# Work function, maximum atomic spin moment and density of states near the Fermi level of films with (001) faces

The table lists the work function, maximum atomic spin moment and density of states near the Fermi level of 10 films with (001) faces. All values were calculated with LDA in VASP 6.6.1. The geometries used here were relaxed with another method, PBEsol.

| crystal | crystal structure | film | work function (eV) | max. spin moment of an atom (μB) | DOS within 0.2 eV of the Fermi level (states/eV per atom) |
|---|---|---|---|---|---|
| V(001) | bcc | 5.9 Å | 4.04 | 0.519 | 1.80 |
| Ni2Rh3(001) | – | 9 Å, Ni at the surface | 5.11 | 0.560 | 1.72 |
| AlCo(001) | P2_13 | 6.8 Å | 4.72 | 0.782 | 1.07 |
| CoCu2(001) | I4/mmm | 5.5 Å | 5.07 | 1.432 | 0.95 |
| Co(001) | fcc | 19.1 Å | 5.06 | 1.757 | 1.25 |
| Al3Fe4(001) | – | 10 Å, Al at the surface | 3.87 | 1.852 | 0.84 |
| AlGa2Fe4(001) | – | 10 Å, Ga at the surface | 4.28 | 1.984 | 0.79 |
| RbFeS2(001) | C2/c | 4.8 Å | 4.69 | 2.137 | 0.89 |
| FeB(001) | Pnma | 4.0 Å | 5.13 | 2.213 | 0.58 |
| MnGe(001) | P2_13 | 7.0 Å | 4.57 | 2.745 | 0.80 |

The largest value of the work function is 5.13 eV, for FeB(001). The smallest is 3.87 eV, for Al3Fe4(001). There is no clear link between the density of states near the Fermi level and the work function here. Split the table into the 3 crystals that contain aluminium and the rest. The mean work function is 4.29 eV for the first group and 4.81 eV for the second.